## Calculated substitution energy, change in volume per atom and distance to the site's neighbours of tin-doped crystals

The table below lists the substitution energy, change in volume per atom and distance to the site's neighbours of 10 tin-doped crystals, all calculated with r2SCAN in the unnamed plane-wave code.

| crystal | crystal structure | defect | substitution energy (eV) | change in volume (%) | mean distance to neighbours (Å) |
|---|---|---|---|---|---|
| LiAlO2 | P4_12_12 | Sn-doped, cell of 32 atoms | 6.541 | 4.44 | 2.0593 |
| ZrO2 | P4_2/nmc | Sn-doped, cell of 48 atoms | 6.040 | 0.44 | 2.0189 |
| TiNb3N4 | P-6m2 | Sn-doped, cell of 32 atoms | 5.995 | 2.02 | 2.3017 |
| ScTlS2 | P6_3/mmc | Sn-doped, +1% biaxial strain in the (0001) plane, cell of 32 atoms | 4.846 | 0.38 | 2.6453 |
| SrSiO3 | cubic perovskite | Sn-doped, cell of 40 atoms | 3.025 | 4.44 | 1.9997 |
| ZnGeN2 | Pna2_1 | Sn-doped, cell of 32 atoms | 1.253 | 2.24 | 2.0356 |
| Al2Ga4Sb5As | P3m1 | Sn-doped, cell of 48 atoms | 1.147 | 0.01 | 2.6312 |
| InCuO2 | R-3m | Sn-doped, cell of 28 atoms | 1.064 | 0.85 | 2.1083 |
| InB3Sb2P2 | R3m | Sn-doped, cell of 32 atoms | 0.998 | 0.10 | 2.4379 |
| Ga3SbAs2 | P3m1 | Sn-doped, cell of 24 atoms | 0.746 | -0.44 | 2.5843 |

As a rule, crystals with a larger change in volume per atom tend to have a smaller distance to the site's neighbours, though the tendency is not strict. The tendency breaks down for Sn-doped LiAlO2 and Sn-doped ZrO2: Sn-doped LiAlO2 has the larger change in volume per atom of the two (4.44 % against 0.44 %), yet its distance to the site's neighbours (2.0593 Å) is larger than that of Sn-doped ZrO2 (2.0189 Å). A useful split is between the 3 crystals that contain antimony and the others. The mean change in volume per atom is -0.11 % for the former and 2.12 % for the latter. The defects are neutral, and their energies refer to atoms exchanged with the pure elements.